Calculations with PET-OMat-S in UPET were carried out for 9 point defects in crystals that contain iron. The table gives the resulting change in volume per atom and distance to the site's neighbours.

\begin{tabular}{lrrrr}
\hline
crystal & crystal structure & defect & change in volume (\%) & mean distance to neighbours (Å) \\
\hline
YFe3 & R-3m & 11.1\% Co & -0.06 & 2.5218 \\
Fe & bcc & 3.12\% Ni & 0.43 & 2.4680 \\
Fe3Re & P6\_3/mmc & Cr-doped, cell of 24 atoms & -1.21 & 2.5075 \\
Fe2B & I4/mcm & 12.5\% Ga & 5.46 & 2.3220 \\
Ti3Fe5 & Im-3m & 16.7\% Co & 0.17 & 2.4968 \\
Fe2Ni & I4/mmm & 5.56\% Co & -0.21 & 2.5264 \\
Fe5Ni3 & C222 & 5\% Zn, +2\% biaxial strain in the (001) plane & 0.32 & 2.5480 \\
Fe11Si5 & Pm-3m & 10\% Sb & 3.10 & 2.5335 \\
FeNi3 & Cu3Au type & 12.5\% Zn & 0.32 & 2.5263 \\
\hline
\end{tabular}

Of the crystals in the table, Fe5Ni3 with 5% Zn has the largest distance to the site's neighbours (2.5480 Å) and Fe2B with 12.5% Ga the smallest (2.3220 Å). For these crystals, knowing the distance to the site's neighbours gives little indication of the change in volume per atom.